# Computed substitution energy and change in volume per atom for point defects in crystals that contain oxygen

Using PBEsol in VASP 6.6.1, we computed the substitution energy and change in volume per atom of 6 point defects in crystals that contain oxygen. The table summarizes what came out.

| crystal | crystal structure | defect | substitution energy (eV) | change in volume (%) |
|---|---|---|---|---|
| Li5NbO5 | C2/m | Pb-doped, cell of 33 atoms | 4.516 | 3.57 |
| HfTi3O8 | C222 | S-doped, cell of 36 atoms | 4.033 | 1.89 |
| SiGeO4 | I4_1md | Ga-doped, cell of 36 atoms | 1.308 | 0.73 |
| Al2CdSO3 | R-3m | Ag-doped, cell of 28 atoms | 2.041 | −0.60 |
| ZrTiPb2O6 | P4mm | Nb-doped, cell of 40 atoms | 2.018 | −1.15 |
| RbKSn2O3 | R-3m | Sb-doped, cell of 28 atoms | 1.279 | −1.69 |

In most rows, a higher substitution energy is paired with a larger change in volume per atom. Treat this as a tendency, not a rule. Ag-doped Al2CdSO3 and Ga-doped SiGeO4 go against this tendency. The substitution energy of Ag-doped Al2CdSO3 (2.041 eV) is higher than that of Ga-doped SiGeO4 (1.308 eV), yet its change in volume per atom (−0.60 %) is smaller than the change in volume per atom of Ga-doped SiGeO4 (0.73 %). Of the crystals listed, Pb-doped Li5NbO5 has the largest change in volume per atom (3.57 %) and Sb-doped RbKSn2O3 has the smallest change in volume per atom (−1.69 %). All defects here are neutral. Their energies refer to atoms exchanged with the pure elements.